**Calculated mean nearest-neighbour distance and shear modulus for crystals of space group P31m**

The following table covers 12 crystals of space group P31m. It shows their calculated mean nearest-neighbour distance and shear modulus, obtained with PET-OMat-S in UPET.

| crystal | mean nearest-neighbour distance (Å) | shear modulus (GPa) |
|---|---|---|
| Al6AsN5 | 1.9517 | 91 |
| Ga6AsN5 | 2.0174 | 85 |
| Al3Ga3As2PN3 | 2.0692 | 46 |
| Ta2WMo3C3N3 | 2.1732 | 163 |
| In6AsN5 | 2.2246 | 45 |
| Ga6As3P2N | 2.2452 | 46 |
| Ga5InAs3P3 | 2.4399 | 38 |
| Al3In3Sb2AsP3 | 2.5567 | 27 |
| CdHg5S6 | 2.5875 | 16 |
| Cd12TeSe2S9 | 2.5902 | 16 |
| Cd6TeSe2S3 | 2.6179 | 15 |
| Mg3ZnCd2Te6 | 2.7687 | 14 |

The shear modulus is highest for Ta2WMo3C3N3 (163 GPa) and lowest for Mg3ZnCd2Te6 (14 GPa). On the whole, a larger mean nearest-neighbour distance goes with a lower shear modulus in this table. A few crystals may not follow this. Ta2WMo3C3N3 and Ga6AsN5 go against this tendency. Ta2WMo3C3N3 has the larger mean nearest-neighbour distance of the two (2.1732 Å and 2.0174 Å), but its shear modulus of 163 GPa is higher than that of Ga6AsN5, which is 85 GPa. It helps to look at a subset. Among the crystals, 6 contain nitrogen. Their mean shear modulus is 79 GPa, against 21 GPa for the remaining ones. In Al6AsN5 91 GPa, Ga6AsN5 85 GPa, In6AsN5 45 GPa, a single element is swapped for the next member of its group. With each swap the shear modulus goes down.